Listed here are 12 crystals of space group I-4m2 with their elastic constant C11, volume per atom and Young's modulus. All values were calculated with PET-MAD-S 1.6 in UPET.

| crystal | C11 (GPa) | volume per atom (Å³) | Young's modulus (GPa) |
|---|---|---|---|
| Si5Ge2C3 | 215 | 13.796 | 210.6 |
| LaLuV2O8 | 210 | 13.945 | 105.7 |
| TiCuAgRu | 221 | 14.399 | 121.6 |
| Zn3Be2Se4S | 127 | 19.770 | 99.9 |
| InB2Sb2As | 122 | 21.974 | 41.8 |
| Zn5Se4S | 112 | 22.078 | 79.5 |
| Al5As4P | 133 | 22.430 | 103.3 |
| AlIn2SbP2 | 105 | 26.500 | 74.5 |
| Ga5Sb4As | 100 | 27.630 | 80.2 |
| In5As4P | 96 | 27.861 | 65.0 |
| Mg3Te2Se | 62 | 31.113 | 39.4 |
| MgCd4Te3Se2 | 63 | 31.961 | 37.2 |

There is a tendency for the elastic constant C11 to be lower where the volume per atom is larger. One case against the tendency: Al5As4P, with a larger volume per atom than InB2Sb2As (22.430 Å³ against 21.974 Å³), has an elastic constant C11 of 133 GPa, which is higher than the 122 GPa of InB2Sb2As. For volume per atom, the extremes are MgCd4Te3Se2 with 31.961 Å³ and Si5Ge2C3 with 13.796 Å³.